Crystals of space group P4mm that contain nitrogen: minimum optical phonon frequency, maximum zone-centre phonon frequency without LO shift and volume per atom

This table covers 8 crystals of space group P4mm that contain nitrogen. For each crystal it gives the minimum optical phonon frequency, maximum zone-centre phonon frequency without LO shift and volume per atom. The values come from calculations with PBE, run in VASP.

| crystal | min. optical phonon at Γ (cm⁻¹) | max. phonon at Γ, no LO shift (cm⁻¹) | volume per atom (Å³) |
|---|---|---|---|
| YSc2AlN4 | −224 | 655.7 | 11.94 |
| ScAlIn2N4 | −187 | 723.6 | 11.71 |
| YSc2GaN4 | −172 | 596.8 | 12.23 |
| Sc3Al2InN6 | −106 | 786.9 | 10.95 |
| YSc2InN4 | 104 | 590.1 | 12.82 |
| Hf3TiCN3 | 105 | 602.7 | 11.47 |
| Hf3TiC2N2 | 107 | 611.4 | 11.68 |
| ScAl2GaN4 | 142 | 731.2 | 9.67 |

YSc2InN4 has the largest volume per atom in the table, at 12.82 Å³. ScAl2GaN4 has the smallest, at 9.67 Å³. In most cases, the crystal with the larger volume per atom has the lower maximum zone-centre phonon frequency without LO shift.

Compare YSc2AlN4 with Hf3TiCN3. The volume per atom is larger for YSc2AlN4 (11.94 Å³ against 11.47 Å³). The maximum zone-centre phonon frequency without LO shift is higher for YSc2AlN4 (655.7 cm⁻¹ against 602.7 cm⁻¹). This runs against the tendency. Take YSc2AlN4 11.94 Å³, YSc2GaN4 12.23 Å³, YSc2InN4 12.82 Å³. These crystals differ in one element only, which moves down its group. The volume per atom rises every time. The 3 crystals that contain yttrium have a mean volume per atom of 12.33 Å³. The remaining crystals have a mean of 11.10 Å³.

A negative number in the phonon table does not describe a real vibration. It stands for an imaginary frequency. An imaginary frequency indicates that this form of the structure is not stable.